# Comparing transverse speed of sound and maximum zone-centre phonon frequency without LO shift in crystals of space group I4mm

The table below collects the transverse speed of sound and maximum zone-centre phonon frequency without LO shift for 10 crystals of space group I4mm, computed with PET-OMat-S in UPET.

| crystal | transverse speed of sound (km/s) | max. phonon at Γ, no LO shift (cm⁻¹) |
|---|---|---|
| CdRhGe3 | 1.40 | 220.4 |
| HfTiAg | 2.13 | 235.0 |
| TiAlCu | 3.39 | 296.2 |
| AlCoNi | 2.97 | 324.5 |
| NbCrWSi6 | 4.57 | 451.8 |
| Hf2Ti2NbN5 | 3.66 | 616.0 |
| Ti7C3N4 | 5.81 | 620.3 |
| HfTiNbN3 | 3.61 | 629.1 |
| Ti2NbC2N | 5.27 | 642.8 |
| Ti2VC2N | 5.77 | 656.4 |

If we look down the maximum zone-centre phonon frequency without LO shift column, Ti2VC2N has the highest maximum zone-centre phonon frequency without LO shift, 656.4 cm⁻¹, while CdRhGe3 has the lowest maximum zone-centre phonon frequency without LO shift, 220.4 cm⁻¹. Most of the time, the crystal with the higher transverse speed of sound is also the one with the higher maximum zone-centre phonon frequency without LO shift. One exception is NbCrWSi6 against HfTiNbN3: NbCrWSi6 has the higher transverse speed of sound (4.57 km/s against 3.61 km/s), yet its maximum zone-centre phonon frequency without LO shift is lower, 451.8 cm⁻¹ against 629.1 cm⁻¹. Split the table into the 5 crystals that contain nitrogen and the others, and the mean maximum zone-centre phonon frequency without LO shift is 632.9 cm⁻¹ for the first group and 305.6 cm⁻¹ for the second.

Calculations like these do not tell us whether every one of these crystals can actually be made, and some exist only on paper.